What follows is a table of lattice parameters a for 8 crystals of space group R3m that contain germanium, computed with UPET at the PET-MAD-S 1.6+D3(BJ) level. The mean atomic mass is included for reference and comes from the formula, not from the calculations.

| crystal | a (Å) | mean atomic mass (u) |
|---|---|---|
| SiGeSn2 | 4.288 | 84.5 |
| Ti2Pt2SiGe | 4.154 | 97.8 |
| GaTlGe2Te2 | 4.137 | 112.4 |
| GePbAsP | 3.909 | 96.4 |
| BeGeS3 | 3.425 | 35.6 |
| ZnGeN2 | 3.166 | 41.5 |
| GeSiC2 | 3.147 | 31.2 |
| SiGeN2 | 2.921 | 32.2 |

The mean atomic masses and lattice parameters a in the table broadly rise together, so that a crystal with a higher mean atomic mass usually also has a larger lattice parameter a. An example that runs the other way is GaTlGe2Te2, whose mean atomic mass of 112.4 u is higher than the 84.5 u of SiGeSn2, while its lattice parameter a, 4.137 Å, is smaller than the 4.288 Å found for SiGeSn2. Of all entries, SiGeSn2 has the largest lattice parameter a, at 4.288 Å, while SiGeN2 has the smallest lattice parameter a, at 2.921 Å.